The table covers 11 films that contain germanium. Its columns give the work function and density of states near the Fermi level. Every value comes from a calculation with rVV10 in VASP 6.6.1. The crystal structures were relaxed beforehand with PBEsol.

```
crystal,crystal structure,film,work function (eV),DOS within 0.2 eV of the Fermi level (states/eV per atom)
Ge2Sn2H(0001),–,"14 Å, H-capped, H at the surface",4.6,0.026
SiGeC(010),Imm2,6.8 Å,4.8,0.160
Ni3SiGe2(100),–,"8 Å, Si at the surface",4.9,0.544
NiGe(100),–,"8 Å, Ge at the surface",4.8,0.556
MnAlGe(100),P4/nmm,9.6 Å,4.6,0.568
TaGe2(0001),P6_222,9.0 Å,4.5,0.683
Ti2Pt2Si3Ge(010),–,"11 Å, Ge at the surface",4.2,0.728
Ca3Co6Ge2As4(101),–,"11 Å, Ge at the surface",4.5,0.841
VGeSn(010),Fdd2,11.2 Å,4.4,0.903
FeGe(001),P2_13,9.2 Å,4.6,0.992
Hf3Ge2(100),P4/mbm,7.1 Å,4.1,1.088
```

In most pairs of crystals, the one with the larger work function has the lower density of states near the Fermi level. Check FeGe(001) and Ti2Pt2Si3Ge(010) for yourself. FeGe(001) has the larger work function (4.6 eV, against 4.2 eV for Ti2Pt2Si3Ge(010)), yet its density of states near the Fermi level (0.992 states/eV per atom) is higher than that of Ti2Pt2Si3Ge(010) (0.728 states/eV per atom). The density of states near the Fermi level ranges from 0.026 states/eV per atom for Ge2Sn2H(0001) to 1.088 states/eV per atom for Hf3Ge2(100).